The table below gives the minimum direct gap, ionisation energy and electron affinity for 10 films with (111) faces. All values were obtained from LDA calculations carried out in Quantum ESPRESSO.

| crystal | crystal structure | film | minimum direct gap (eV) | ionisation energy (eV) | electron affinity (eV) |
|---|---|---|---|---|---|
| K2S(111) | antifluorite | 16.6 Å | 2.31 | 3.50 | 1.311 |
| C(111) | diamond | 18.6 Å, H-capped | 2.69 | 3.71 | 1.017 |
| Ag6SeO2(111) | – | 8 Å, Se at the surface | 1.09 | 5.47 | 4.501 |
| Cu2O(111) | Pn-3m | 4.8 Å | 0.86 | 5.51 | 4.673 |
| Cs2TeCl6(111) | Fm-3m | 5.8 Å | 2.81 | 6.22 | 3.721 |
| K2Se(111) | antifluorite | 4.3 Å | 2.12 | 3.53 | 1.588 |
| Ge(111) | diamond | 13.0 Å, H-capped | 0.34 | 4.50 | 4.167 |
| CsAgGeCl6(111) | – | 11 Å, Ag at the surface | 1.41 | 7.41 | 5.999 |
| Na2Te(111) | antifluorite | 4.1 Å | 2.21 | 4.37 | 2.160 |
| Cs2GeCl6(111) | Fm-3m | 11.4 Å | 2.10 | 6.71 | 4.611 |

Among the crystals considered, Cs2TeCl6(111) has the largest minimum direct gap (2.81 eV), whereas Ge(111) has the smallest minimum direct gap (0.34 eV). For the majority of entries, a crystal whose minimum direct gap is larger than that of another has a smaller electron affinity.

This trend is not without exceptions. CsAgGeCl6(111) has a larger minimum direct gap than Ge(111) (1.41 eV against 0.34 eV), yet its electron affinity is larger (5.999 eV against 4.167 eV). Cs2TeCl6(111) and K2S(111) provide another counterexample, since Cs2TeCl6(111) combines the larger minimum direct gap of the two (2.81 eV vs. 2.31 eV) with an electron affinity that is larger than that of K2S(111) (3.721 eV vs. 1.311 eV). For the 3 crystals that contain germanium, we obtain a mean minimum direct gap of 1.28 eV, while the rest average 2.01 eV. A comparison of K2Se(111) and Cs2GeCl6(111) reveals a clear difference in electron affinity (1.588 eV and 4.611 eV) despite nearly equal values of the minimum direct gap (2.12 eV and 2.10 eV).